The mean nearest-neighbour distance, formation energy and band gap reported here for 10 crystals that contain magnesium are calculated values. I obtained them with PBEsol, as implemented in VASP, and list them in the table. The mean atomic mass follows from the formula and does not depend on the calculations.

| crystal | mean nearest-neighbour distance (Å) | mean atomic mass (u) | formation energy (eV/atom) | band gap (eV) |
|---|---|---|---|---|
| Mg2CuO3 (Immm) | 1.9068 | 27 | -1.84 | 0.000 |
| Mg3Ni8Pd (P-4m2) | 2.4814 | 54 | -0.18 | 0.000 |
| Mg5CdSb4 (P-42m) | 2.8573 | 72 | -0.17 | 0.000 |
| Mg3Te2Se (P-3m1) | 2.8590 | 68 | -0.95 | 0.461 |
| Mg2Cd3O5 (Cm) | 2.0373 | 47 | -1.67 | 0.606 |
| MgSnSeC (Amm2) | 2.2730 | 58 | 0.14 | 0.000 |
| Mg2PbTe2Se (Imm2) | 2.7503 | 98 | -0.65 | 1.263 |
| Mg3Sb (Cu3Au type) | 3.1613 | 49 | -0.19 | 0.000 |
| Sr2MgSi2O7 (P-42_1m) | 1.8096 | 31 | -3.09 | 4.508 |
| Mg3SnO (Pm-3m) | 2.3512 | 42 | -1.12 | 0.000 |

Crystals with a higher mean atomic mass tend to have a higher formation energy as well, although the trend is not strict. I find a departure from this tendency in Mg2PbTe2Se and MgSnSeC. The mean atomic mass is 98 u for Mg2PbTe2Se and 58 u for MgSnSeC, so it is higher for Mg2PbTe2Se, yet the formation energy of Mg2PbTe2Se, -0.65 eV/atom, is lower than the 0.14 eV/atom of MgSnSeC. Of the crystals in the table, MgSnSeC has the highest formation energy, 0.14 eV/atom, and Sr2MgSi2O7 has the lowest, -3.09 eV/atom. The 4 crystals that contain oxygen have a mean formation energy of -1.93 eV/atom, compared with -0.33 eV/atom for the remaining ones.